### A comparison of density, band gap and mean nearest-neighbour distance across crystals that contain yttrium

For 8 crystals that contain yttrium, the density, band gap and mean nearest-neighbour distance were calculated with HSE06 using the unnamed plane-wave code, and the results are gathered in the following table. It should be kept in mind that the mean atomic mass is determined by the formula and is not an outcome of the calculations.

```
crystal	structure	density (g/cm³)	band gap (eV)	mean nearest-neighbour distance (Å)	mean atomic mass (u)
YS	rock salt	4.821	0.0	2.752	60.48
Y3NbO7	Cmcm	5.483	4.5	2.078	42.87
YN	P6_3/mmc	5.025	1.7	2.315	51.46
LiYRhSb	F-43m	7.431	1.0	2.855	80.13
Y3InN	Pm-3m	5.932	0.0	2.600	79.11
YIn3C3	P6_3/mmc	6.888	1.1	2.309	67.06
Y2ScAlO6	C2/m	5.111	5.9	1.983	34.57
YN	rock salt	5.876	1.1	2.441	51.46
```

In most cases, a crystal whose mean nearest-neighbour distance is larger than that of another has the smaller band gap of the two, though some pairs depart from this pattern. An exception can be seen in LiYRhSb compared with Y3InN, since LiYRhSb has a larger mean nearest-neighbour distance (2.855 Å as opposed to 2.600 Å) but a larger band gap (1.0 eV as opposed to 0.0 eV).